Computed densities of states near the Fermi level of crystals that contain titanium

The table lists 11 crystals that contain titanium with their densities of states near the Fermi level, calculated with PBE in SIESTA 5.4.2. The geometries come from an earlier relaxation with PBEsol. Only the mean atomic mass is taken from the formula. The other values are calculated.

| crystal | structure | mean atomic mass (u) | DOS within 0.2 eV of the Fermi level (states/eV per atom) |
|---|---|---|---|
| TiSe | Pnma | 63.42 | 0.52 |
| Ti2TaWSi4 | Pmm2 | 71.61 | 0.44 |
| TiTaSi4 | Amm2 | 56.86 | 0.43 |
| Ti2Al3 | R-3m | 35.34 | 1.02 |
| TiRuPb2O6 | P4/mmm | 65.93 | 0.37 |
| TiMoN | R3m | 52.61 | 0.54 |
| Ti4V2CN | P-3m1 | 39.92 | 1.12 |
| TiTaCo6 | P-6m2 | 72.80 | 1.16 |
| TiVMoC2 | R3m | 43.76 | 0.41 |
| Ti2MoN3 | P-3m1 | 38.95 | 0.51 |
| TiNb3 | P4/mmm | 81.65 | 1.67 |

The density of states near the Fermi level ranges from 0.37 states/eV per atom for TiRuPb2O6 to 1.67 states/eV per atom for TiNb3. The mean atomic mass does not follow the density of states near the Fermi level in any clear way here.